This table presents the elastic constant C12, lattice parameter a and transverse speed of sound of 9 crystals of space group P-4m2 that contain cobalt. The values were computed with MACE-MPA-0 using MACE 0.3.16.

| crystal | C12 (GPa) | a (Å) | transverse speed of sound (km/s) |
|---|---|---|---|
| TiTa3Co8 | 159.9 | 4.755 | 2.542 |
| TaNb2Co8Mo | 171.3 | 4.748 | 2.751 |
| Nb2Co8CuMo | 140.5 | 4.700 | 2.908 |
| HoGa3Cd2Co | 51.5 | 4.343 | 2.185 |
| Nb2Co2SiGe | 138.5 | 4.035 | 3.362 |
| Mg2Fe3Co3C2 | 97.9 | 3.810 | 3.625 |
| Li2MnCoP2 | 50.6 | 3.671 | 3.349 |
| MnFe2Co2Ni7 | 142.5 | 3.568 | 3.424 |
| Fe2Co2Ni7Cu | 150.9 | 3.557 | 3.327 |

The lattice parameter a is largest for TiTa3Co8, with 4.755 Å, and smallest for Fe2Co2Ni7Cu, with 3.557 Å. As a rule, those crystals whose transverse speed of sound is higher have a lattice parameter a that is smaller. Not every crystal fits. Mg2Fe3Co3C2 has a higher transverse speed of sound than Fe2Co2Ni7Cu (3.625 km/s against 3.327 km/s), but a larger lattice parameter a (3.810 Å against 3.557 Å). A mean lattice parameter a of 3.645 Å is found for the 3 entries that contain iron, against 4.375 Å for the rest of the table.